**The minimum direct gap, minimum optical phonon frequency and maximum zone-centre phonon frequency without LO shift of crystals of three elements**

The minimum direct gap, minimum optical phonon frequency and maximum zone-centre phonon frequency without LO shift of 10 crystals of three elements were calculated with r2SCAN by means of the unnamed code. The values are reported in the table below.

| crystal | minimum direct gap (eV) | min. optical phonon at Γ (cm⁻¹) | max. phonon at Γ, no LO shift (cm⁻¹) |
|---|---|---|---|
| SrZrO3 (cubic perovskite) | 4.2 | -63 | 565.27 |
| SrHfO3 (I4/mcm) | 4.7 | -75 | 830.05 |
| Zn3CdO4 (P3m1) | 0.6 | 44 | 579.10 |
| Al7GaP8 (Pm) | 2.2 | 100 | 439.13 |
| Ag2SnTe3 (Cmc2_1) | 0.2 | 21 | 192.54 |
| Ga3AsN2 (Cmc2_1) | 1.8 | 102 | 606.05 |
| Cd3Hg2Te5 (R3m) | 0.3 | 18 | 153.35 |
| Li2CrO4 (Cmcm) | 2.8 | 98 | 971.35 |
| ZrHf3S8 (P2/m) | 0.9 | 55 | 412.30 |
| Cd3TeSe2 (P3m1) | 0.6 | 27 | 188.97 |

At one end of the range lies SrHfO3, with a minimum direct gap of 4.7 eV, and at the other end lies Ag2SnTe3, with a minimum direct gap of 0.2 eV. In general, a larger minimum direct gap is accompanied by a higher maximum zone-centre phonon frequency without LO shift, although the relation is not strict. An exception is provided by SrZrO3 and Ga3AsN2. The minimum direct gap is larger for SrZrO3, at 4.2 eV compared with 1.8 eV, yet the maximum zone-centre phonon frequency without LO shift of SrZrO3 is lower, at 565.27 cm⁻¹ compared with 606.05 cm⁻¹. The 3 crystals that contain tellurium have a mean minimum direct gap of 0.4 eV, while the mean for the remaining crystals is 2.5 eV. In the table, imaginary phonon frequencies are listed as negative values, and any such value indicates that the structure is not stable in the form considered.